### The elastic constant C12 and volume per atom of crystals that contain cobalt

The following table presents calculated values of the elastic constant C12 and volume per atom for 14 crystals that contain cobalt. The calculations were performed in SevenNet 0.13.0 with SevenNet-l3i5.

\begin{tabular}{lrr}
\hline
crystal & C12 (GPa) & volume per atom (Å³) \\
\hline
Co2MoSi (Heusler) & 287.22 & 12.3 \\
CoNi2W (F-43m) & 267.87 & 12.0 \\
CoPd2RuGe2 (P-6m2) & 235.36 & 14.0 \\
CoCuPt2 (I-4m2) & 233.63 & 13.7 \\
Co2NiPt12 (I4/m) & 202.60 & 14.9 \\
CoMoSi4 (P4/mmm) & 169.86 & 14.4 \\
Al2Co2Pt (I4/mmm) & 155.38 & 12.4 \\
NbMnCo3Cu3 (P-4m2) & 148.42 & 12.2 \\
AlCo (CsCl type) & 145.29 & 11.6 \\
Co2RuSi6 (P-3m1) & 144.65 & 13.5 \\
Fe5Co4Pt (P4/mmm) & 139.30 & 11.2 \\
Zn2Fe3Co3C2 (P4mm) & 123.94 & 10.6 \\
CoNiCu4 (R-3m) & 110.42 & 13.5 \\
Al6CoCu2Ag (P3m1) & 95.47 & 15.4 \\
\hline
\end{tabular}

Among these crystals, the elastic constant C12 is highest for Co2MoSi (287.22 GPa) and lowest for Al6CoCu2Ag (95.47 GPa). Within this table, the volume per atom and the elastic constant C12 show no clear relation to each other. Although the volume per atom of Co2MoSi (12.3 Å³) is close to that of Al2Co2Pt (12.4 Å³), the two differ markedly in elastic constant C12, with 287.22 GPa and 155.38 GPa.